## Results for crystals that contain oxygen: minimum direct gap and maximum zone-centre phonon frequency without LO shift

This section reports minimum direct gap and maximum zone-centre phonon frequency without LO shift of 10 crystals that contain oxygen, computed with PBE in the unnamed plane-wave code.

```
crystal              minimum direct gap (eV)  max. phonon at Γ, no LO shift (cm⁻¹)
MgCdSn2O6 (R3)                         1.738                                   588
Mg4Bi2O9 (P-3c1)                       1.234                                   596
ZrTi2Pb3O9 (P4/mmm)                    1.680                                   704
Ca2Sc2O5 (Ima2)                        3.654                                   708
YAlO3 (R-3c)                           5.097                                   737
ZrGeO4 (Cmmm)                          1.322                                   757
VPb2SbO6 (Amm2)                        1.611                                   818
NaCaAsO4 (Pnma)                        3.702                                   835
WO3 (P6/mmm)                           1.388                                   944
Si2SnO6 (C222)                         3.201                                  1138
```

In this table the minimum direct gap is largest for YAlO3 and smallest for Mg4Bi2O9, with values of 5.097 eV and 1.234 eV. The minimum direct gap and the maximum zone-centre phonon frequency without LO shift show no consistent trend with respect to each other here.